For 7 crystals that contain phosphorus I ran mBJ calculations in VASP to get the effective hole mass, effective electron mass and minimum direct gap. The values are in the table. Before these runs, the structures were relaxed with PBE. I took the mean atomic mass from the formula, not from the calculations.

| crystal | hole mass (mₑ) | electron mass (mₑ) | mean atomic mass (u) | minimum direct gap (eV) |
|---|---|---|---|---|
| Al5Sb2As2P (Cm) | 0.37 | 0.413 | 55.92 | 1.54 |
| Al6SbAs4P (R3) | 0.36 | 0.198 | 51.19 | 2.16 |
| AlGa2P2N (P3m1) | 0.33 | 0.222 | 40.40 | 0.68 |
| LiZnP (half-Heusler) | 0.31 | 0.343 | 34.43 | 2.59 |
| Ga4SbAsP2 (Cm) | 0.20 | 0.122 | 67.19 | 0.90 |
| Ga4SbAs2P (Pm) | 0.16 | 0.079 | 72.68 | 0.55 |
| In3As2P (I-4m2) | 0.13 | 0.051 | 87.55 | 0.65 |

Where the mean atomic mass is higher, the minimum direct gap is usually smaller. The rule is not strict. I note Al5Sb2As2P as an exception. Against AlGa2P2N, it has the higher mean atomic mass (55.92 u against 40.40 u), while its minimum direct gap is larger (1.54 eV against 0.68 eV). The minimum direct gap of LiZnP, 2.59 eV, is the largest minimum direct gap here, while that of Ga4SbAs2P, 0.55 eV, is the smallest minimum direct gap. I should keep in mind that some of these crystals are only hypothetical. The calculations say nothing about whether they can be made.